Results for point defects in crystals that contain boron, density of states near the Fermi level and maximum shift of a host atom

The table below gives the density of states near the Fermi level and maximum shift of a host atom of 9 point defects in crystals that contain boron, all calculated with r2SCAN in VASP.

\begin{tabular}{lrrrr}
\hline
crystal & crystal structure & defect & DOS within 0.4 eV of the Fermi level (states/eV per atom) & max. shift of a host atom (Å) \\
\hline
Ru2B3 & P6\_3/mmc & Ru-on-B antisite (6-fold site), cell of 40 atoms & 0.356 & 0.2 \\
ZrNb3B8 & P6/mmm & B interstitial, cell of 25 atoms & 0.276 & 0.3 \\
LaRh3B2 & P6/mmm & La vacancy, cell of 35 atoms & 0.389 & 0.5 \\
InBP2 & R3m & B-on-P antisite (4-fold site), cell of 28 atoms & 0.151 & 0.3 \\
YB2C2 & P4/mbm & C vacancy, cell of 29 atoms & 0.168 & 0.6 \\
HfB2 & P6/mmm & O interstitial, cell of 25 atoms & 0.129 & 0.2 \\
RuB2 & Pmmn & B vacancy, cell of 23 atoms & 0.198 & 0.1 \\
ThB6 & Pm-3m & B vacancy, cell of 27 atoms & 0.170 & 0.1 \\
AlB3Sb2P2 & Cmm2 & P vacancy, cell of 31 atoms & 0.132 & 2.3 \\
\hline
\end{tabular}

Across these crystals, the density of states near the Fermi level says little about the maximum shift of a host atom.